Distance to the site's neighbours, change in volume per atom and substitution energy in a set of tungsten-doped crystals

The table below lists the distance to the site's neighbours, change in volume per atom and substitution energy of 9 tungsten-doped crystals, all calculated with PET-MAD-S 1.6 in UPET 0.3.1.

```
crystal     crystal structure                     defect  mean distance to neighbours (Å)  change in volume (%)  substitution energy (eV)
ScVO4                I4_1/amd  W-doped, cell of 36 atoms                            1.766                 1.744                     1.456
Ta2NbC3                  Immm  W-doped, cell of 30 atoms                            2.210                -0.572                     1.827
ZrTi2N3                I4/mmm  W-doped, cell of 30 atoms                            2.211                 0.052                     4.082
HfB2                   P6/mmm  W-doped, cell of 24 atoms                            2.474                -1.483                     2.189
TaCo6Mo                P4/mmm  W-doped, cell of 32 atoms                            2.515                -0.487                     0.797
ZrTiSi2Ge2                 P2  W-doped, cell of 24 atoms                            2.725                -3.147                     1.136
Mo                        bcc  W-doped, cell of 32 atoms                            2.738                 0.062                     0.003
Ti3Al                P6_3/mmc  W-doped, cell of 24 atoms                            2.851                -0.497                     0.587
ZrMo2             cubic Laves  W-doped, cell of 24 atoms                            3.127                -2.347                     1.452
```

The highest substitution energy we found belongs to W-doped ZrTi2N3, at 4.082 eV. The lowest belongs to W-doped Mo, at 0.003 eV. In general, the substitution energy goes down as the distance to the site's neighbours goes up, although not in every case. This does not hold for W-doped ZrTi2N3 and W-doped ScVO4, though: the distance to the site's neighbours of W-doped ZrTi2N3 is larger (2.211 Å compared with 1.766 Å), yet its substitution energy is higher than that of W-doped ScVO4 (4.082 eV compared with 1.456 eV). W-doped Ta2NbC3 (2.210 Å) and W-doped ZrTi2N3 (2.211 Å) hardly differ in distance to the site's neighbours. Their substitution energies, however, are 1.827 eV and 4.082 eV.

The defects are neutral, and their energies refer to atoms exchanged with the pure elements.